Using UPET at the PET-MAD-S 1.6+D3(BJ) level, we obtain the formation energy, Young's modulus and mean nearest-neighbour distance of 9 crystals that contain yttrium, listed in the table. The mean atomic mass does not come from the calculations. It follows from the formula.

```
crystal    structure  formation energy (eV/atom)  mean atomic mass (u)  Young's modulus (GPa)  mean nearest-neighbour distance (Å)
YScInN3         Pmmm                     −1.4282                    48                  285.2                                 2.31
YSc2InN4        Cccm                     −1.6357                    44                  305.0                                 2.26
YAgS2           P3m1                     −1.6384                    65                   47.1                                 2.56
Y3Sc2GaN6         Cm                     −1.7640                    43                  265.5                                 2.15
YScN2           C2/m                     −2.1288                    40                  323.6                                 2.28
YScN2         P4/nmm                     −2.1298                    40                  322.9                                 2.24
YScN2             Cm                     −2.1325                    40                  324.2                                 2.29
YSc4N5          I4/m                     −2.2190                    34                  368.3                                 2.21
KYS2            R-3m                     −2.3142                    48                   80.1                                 2.86
```

Among the crystals, YSc4N5 reaches the highest Young's modulus with 368.3 GPa, while YAgS2 shows the lowest Young's modulus with 47.1 GPa. In most cases a higher Young's modulus comes with a lower mean atomic mass. A case that does not fit is the comparison of YScInN3 (Young's modulus 285.2 GPa, mean atomic mass 48 u) with Y3Sc2GaN6 (Young's modulus 265.5 GPa, mean atomic mass 43 u), where the higher Young's modulus is accompanied by a higher mean atomic mass.